The table below gives the longitudinal speed of sound and elastic constant C33 of 10 crystals of space group R-3, calculated with r2SCAN in the unnamed plane-wave code.

| crystal | longitudinal speed of sound (km/s) | C33 (GPa) |
|---|---|---|
| CoPtBr6 | 3.2 | 75.6 |
| CoPtF6 | 3.6 | 91.8 |
| TiMnF6 | 3.7 | 63.1 |
| CoPtCl6 | 4.0 | 89.6 |
| LiNbO3 | 5.7 | 132.3 |
| GaIn3O6 | 5.9 | 181.0 |
| La2MnZnO6 | 6.2 | 294.4 |
| Si | 8.4 | 153.5 |
| Al3GaO6 | 9.2 | 351.9 |
| ScAlO3 | 9.5 | 349.0 |

Taken as a whole, the table suggests that a higher longitudinal speed of sound usually accompanies a higher elastic constant C33. CoPtBr6 and TiMnF6 illustrate an exception: the elastic constant C33 of CoPtBr6 (75.6 GPa) is higher than that of TiMnF6 (63.1 GPa), but the longitudinal speed of sound of CoPtBr6 (3.2 km/s) is lower than that of TiMnF6 (3.7 km/s). Descending one group of the periodic table, as in the series CoPtF6 3.6 km/s, CoPtCl6 4.0 km/s, CoPtBr6 3.2 km/s, the longitudinal speed of sound changes direction along the way. At 9.5 km/s, the longitudinal speed of sound of ScAlO3 exceeds that of every other entry, and at 3.2 km/s, the longitudinal speed of sound of CoPtBr6 is below all the rest. A mean longitudinal speed of sound of 3.6 km/s is found for the 3 crystals that contain platinum, and one of 6.9 km/s for those that do not.